For 11 crystals that contain nitrogen, the mean nearest-neighbour distance and density given below were calculated with PBE using the unnamed code. The mean atomic mass is not a calculated result but follows directly from the chemical formula.

| crystal | structure | mean nearest-neighbour distance (Å) | mean atomic mass (u) | density (g/cm³) |
|---|---|---|---|---|
| CdAg2IN | P4/mmm | 2.49 | 93.81 | 7.63 |
| AlGa7Sb6N2 | R3m | 2.42 | 79.60 | 5.25 |
| HfNbN2 | Pmmn | 2.24 | 74.85 | 11.06 |
| HfTaNb2N4 | P-6m2 | 2.21 | 75.16 | 11.38 |
| Hf2TiN3 | I4/mmm | 2.19 | 74.48 | 11.06 |
| Al2GaIn3N6 | C2/m | 2.16 | 46.02 | 6.99 |
| TiNb2N3 | Immm | 2.15 | 45.95 | 7.33 |
| NbN | zinc blende | 2.06 | 53.46 | 6.57 |
| ScGa2N3 | P3m1 | 1.99 | 37.74 | 4.93 |
| AlGa2N3 | Cm | 1.93 | 34.74 | 5.07 |
| Si3N4 | Fd-3m | 1.82 | 20.04 | 3.94 |

In most pairs of crystals, the one whose density is higher also has the larger mean nearest-neighbour distance. One departure from the trend concerns HfTaNb2N4 and CdAg2IN. The density is 11.38 g/cm³ for HfTaNb2N4 and 7.63 g/cm³ for CdAg2IN, while the mean nearest-neighbour distance is 2.21 Å and 2.49 Å respectively, so the mean nearest-neighbour distance of HfTaNb2N4 is smaller. Hf2TiN3 is a further exception when compared with AlGa7Sb6N2. Its density is higher, 11.06 g/cm³ versus 5.25 g/cm³, but its mean nearest-neighbour distance is smaller, 2.19 Å versus 2.42 Å. Of all entries, the highest density belongs to HfTaNb2N4 (11.38 g/cm³) and the lowest density to Si3N4 (3.94 g/cm³).

Calculations of this kind do not establish whether all of these crystals can be synthesized, and some of them exist only as theoretical structures.